# Results for crystals that contain antimony: effective hole masses

For 11 crystals that contain antimony, the effective hole masses were calculated with HSE06 using the unnamed code, and the results are gathered in the following table. The mean atomic mass requires no calculation, since it is fixed by the chemical formula alone.

```
crystal,structure,mean atomic mass (u),hole mass (mₑ)
Zn2Sn2Sb3P,C2,95.6,0.09
ZnSnSbP,Cc,84.2,0.13
GaAlSb2,P3m1,85.1,0.15
AlInSbAs,P3m1,84.6,0.16
Zn2Sn2SbP3,C2,72.9,0.16
Ga6SbAsP4,C222,61.6,0.19
LiLuRhSb,F-43m,101.6,0.21
LiYRhSb,F-43m,80.1,0.24
Li9BiSb2,Immm,42.9,0.26
LiScRhSb,F-43m,69.1,0.29
Al6SbAsP4,C222,40.2,0.31
```

Of all the crystals listed, Al6SbAsP4 shows the largest effective hole mass (0.31 mₑ), while the smallest effective hole mass belongs to Zn2Sn2Sb3P (0.09 mₑ). As a rough tendency, rather than a strict rule, the mean atomic mass is lower for those crystals whose effective hole mass is larger. An exception can be seen in LiLuRhSb compared with ZnSnSbP, since LiLuRhSb has a larger effective hole mass (0.21 mₑ as opposed to 0.13 mₑ) but a higher mean atomic mass (101.6 u as opposed to 84.2 u). The 3 crystals that contain zinc have a mean effective hole mass of 0.13 mₑ, while the remaining ones have a mean of 0.23 mₑ.